Here we collect 15 crystals of three elements and their longitudinal speed of sound and bulk modulus. Every value was calculated with PBEsol, using the unnamed code.

| crystal | longitudinal speed of sound (km/s) | bulk modulus (GPa) |
|---|---|---|
| TiWGe (P-62m) | 5.178 | 198.30 |
| LaCdGe (P6_3mc) | 4.079 | 67.67 |
| Al2AsP (R-3m) | 6.465 | 98.58 |
| HoY3N4 (Pm-3m) | 6.885 | 168.83 |
| MoSiGe (I4mm) | 7.384 | 198.49 |
| Ga3In2N5 (I-4m2) | 6.402 | 163.86 |
| Mo2Si3Ge (P4mm) | 7.929 | 208.32 |
| InNi6Sn (P-6m2) | 5.342 | 184.07 |
| TlAgS (Pnma) | 2.472 | 33.51 |
| In4PN3 (P-43m) | 5.146 | 109.86 |
| Al7As6P (R3) | 6.022 | 74.27 |
| VMoN2 (Pmm2) | 9.335 | 368.40 |
| NbBiO4 (P2/c) | 5.202 | 135.93 |
| Li2PbO2 (P2_12_12_1) | 3.285 | 39.88 |
| AlPO4 (C222_1) | 4.717 | 11.37 |

On the whole, the bulk modulus and the longitudinal speed of sound go up together: a higher bulk modulus tends to come with a higher longitudinal speed of sound. TiWGe and Al2AsP do not follow this. The bulk modulus of TiWGe is higher (198.30 GPa versus 98.58 GPa), but its longitudinal speed of sound of 5.178 km/s is lower than the 6.465 km/s of Al2AsP.

The 3 crystals that contain molybdenum have a mean longitudinal speed of sound of 8.216 km/s, the others one of 5.100 km/s. The highest longitudinal speed of sound in the table belongs to VMoN2 (9.335 km/s), the lowest longitudinal speed of sound to TlAgS (2.472 km/s).